## Table: substitution energy and change in volume per atom for point defects in crystals that contain tin

The table below lists the substitution energy and change in volume per atom of 13 point defects in crystals that contain tin, which I calculated with PBEsol in GPAW 26.7.0.

```
crystal     crystal structure                      defect  substitution energy (eV)  change in volume (%)
SiSnC2                    R3m  Al-doped, cell of 28 atoms                     -1.61                -1.970
HfSnS4                   Imma  Cr-doped, cell of 24 atoms                     -0.36                -3.846
Si3Ge4Sn                 P3m1  Al-doped, cell of 32 atoms                     -0.22                -1.319
Si4Ge5Sn                  R3m  Al-doped, cell of 30 atoms                      0.22                 0.593
Cu2ZnSnSe4                I-4  Ge-doped, cell of 32 atoms                      0.25                -1.346
SnPb3S4                  Cmmm  In-doped, cell of 32 atoms                      0.43                -0.827
GeSn2Te2Se               P3m1  Sb-doped, cell of 24 atoms                      0.61                -0.961
Si2Sn                   I-4m2  In-doped, cell of 30 atoms                      0.64                -0.089
Ge5Sn3                   P3m1  Tl-doped, cell of 32 atoms                      0.75                 0.064
PtSn                NiAs type  Au-doped, cell of 32 atoms                      0.92                 0.713
Ge3Sn                     R3m  Bi-doped, cell of 28 atoms                      0.94                 3.073
Sn2TeS                   R-3m   P-doped, cell of 28 atoms                      1.03                -0.929
Si3Sn2C5                  R3m  Bi-doped, cell of 30 atoms                      3.70                 3.820
```

Where the substitution energy is higher, the change in volume per atom is mostly larger as well. Not every pair fits. For P-doped Sn2TeS and Al-doped Si4Ge5Sn the substitution energy is 1.03 eV and 0.22 eV, the change in volume per atom -0.929 % and 0.593 %, so P-doped Sn2TeS has the smaller change in volume per atom in spite of its higher substitution energy. I find the highest substitution energy for Bi-doped Si3Sn2C5, at 3.70 eV, and the lowest for Al-doped SiSnC2, at -1.61 eV. All defects here carry no charge. Their energies assume that atoms are exchanged with the pure elements.